Worked example: density of states near the Fermi level and defect formation energy of hydrogen interstitials

The density of states near the Fermi level and defect formation energy of 13 hydrogen interstitials were calculated with r2SCAN in VASP, and the results are collected in the following table.

| crystal | crystal structure | defect | DOS within 0.4 eV of the Fermi level (states/eV per atom) | defect formation energy (eV) |
|---|---|---|---|---|
| Ti2N | P4_2/mnm | H interstitial, cell of 25 atoms | 0.44 | -0.5 |
| Zr4WC5 | R-3m | H interstitial, cell of 31 atoms | 0.16 | 0.6 |
| Si11C | Pm | H interstitial, cell of 25 atoms | 0.10 | -0.1 |
| TiSi | Pnma | H interstitial, cell of 33 atoms | 0.37 | 0.2 |
| InBP2 | R3m | H interstitial, cell of 29 atoms | 0.18 | -0.1 |
| GeC | Imm2 | H interstitial, cell of 31 atoms | 0.25 | -0.1 |
| ZrN | rock salt | H interstitial, cell of 33 atoms | 0.30 | 1.4 |
| YSe | rock salt | H interstitial, cell of 33 atoms | 0.48 | -0.1 |
| Ru | hcp | H interstitial, cell of 37 atoms | 0.74 | 0.3 |
| LuH2 | fluorite | H interstitial, cell of 25 atoms | 0.17 | -0.2 |
| VIr3 | Cu3Au type | H interstitial, cell of 33 atoms | 0.58 | 0.7 |
| In2Ni | antifluorite | H interstitial, cell of 25 atoms | 0.42 | 0.4 |
| ScC | rock salt | H interstitial, cell of 55 atoms | 0.65 | -0.7 |

If we compare the density of states near the Fermi level with the defect formation energy, no clear pattern emerges from these crystals. Of all the crystals in the table, the H interstitial in Ru has the highest density of states near the Fermi level, 0.74 states/eV per atom, and the H interstitial in Si11C the lowest, 0.10 states/eV per atom.